# Crystals that contain nitrogen: calculated density, shear modulus and formation energy

For 7 crystals that contain nitrogen I computed the density, shear modulus and formation energy with PBEsol. The calculations were carried out in VASP, and the table summarizes the results.

```
crystal         density (g/cm³)  shear modulus (GPa)  formation energy (eV/atom)
AlGa3P3N (R3m)              4.1                   55                      −0.388
AlGa2B3N6 (Cm)              4.6                  139                      −0.760
YSc2AlN4 (Cm)               4.8                  122                      −1.736
AlInB3N5 (Cm)               4.9                  156                      −0.743
YAlGaN3 (P2_1)              5.0                   66                      −1.233
GdCN2F (Cmcm)               6.1                   49                      −1.711
YScIn2N4 (Cm)               6.9                  105                      −0.891
```

I find the highest shear modulus for AlInB3N5 (156 GPa) and the lowest shear modulus for GdCN2F (49 GPa). The shear moduli and formation energies in the table do not vary together in any evident manner. With formation energies of −1.736 eV/atom and −1.711 eV/atom, YSc2AlN4 and GdCN2F are almost alike in this respect. Their shear moduli, however, are distinctly different: 122 GPa and 49 GPa.